Calculated formation energy and density for 15 crystals that contain tantalum (MACE-MPA-0+D3(BJ), MACE).

\begin{tabular}{lrrr}
\hline
crystal & structure & formation energy (eV/atom) & density (g/cm³) \\
\hline
TaAs & I4\_1md & -0.56 & 12.521 \\
TaIrTe4 & Pmn2\_1 & -0.35 & 9.492 \\
LaTaPb2O6 & R-3 & -2.53 & 8.829 \\
Ta2AgBiO7 & P4/mmm & -2.12 & 8.039 \\
LiTa2AgO6 & Cmmm & -2.48 & 7.952 \\
TaAg3Sb2O9 & P-3m1 & -1.44 & 7.854 \\
Ba3SrTa2O9 & P-3m1 & -3.21 & 7.074 \\
LaYTaNbO8 & C2 & -3.39 & 6.613 \\
Ca2Ta2O7 & Fd-3m & -3.26 & 6.373 \\
Y3TaO7 & Cmcm & -3.63 & 6.342 \\
K2TaNbO6 & P4/mmm & -2.77 & 5.725 \\
Sc2TaNbO8 & Immm & -3.27 & 5.657 \\
Na2TaNbO6 & P4/mmm & -2.71 & 5.493 \\
Na2TaNbO6 & C2 & -2.66 & 5.067 \\
Sc2TaNbO8 & Cm & -3.28 & 4.890 \\
\hline
\end{tabular}

In crystals whose density is higher, the formation energy is mostly higher. Compare LaYTaNbO8 with Na2TaNbO6 (C2): LaYTaNbO8 has the higher density (6.613 g/cm³ against 5.067 g/cm³) but the lower formation energy (-3.39 eV/atom against -2.66 eV/atom). LaTaPb2O6 and TaAg3Sb2O9 also go against the trend. LaTaPb2O6 has the higher density (8.829 g/cm³ against 7.854 g/cm³), yet its formation energy is lower (-2.53 eV/atom against -1.44 eV/atom). Range of density: from 4.890 g/cm³ for Sc2TaNbO8 (Cm) up to 12.521 g/cm³ for TaAs. Split by whether they contain niobium: 6 crystals do, with a mean density of 5.574 g/cm³, and the rest average 8.275 g/cm³.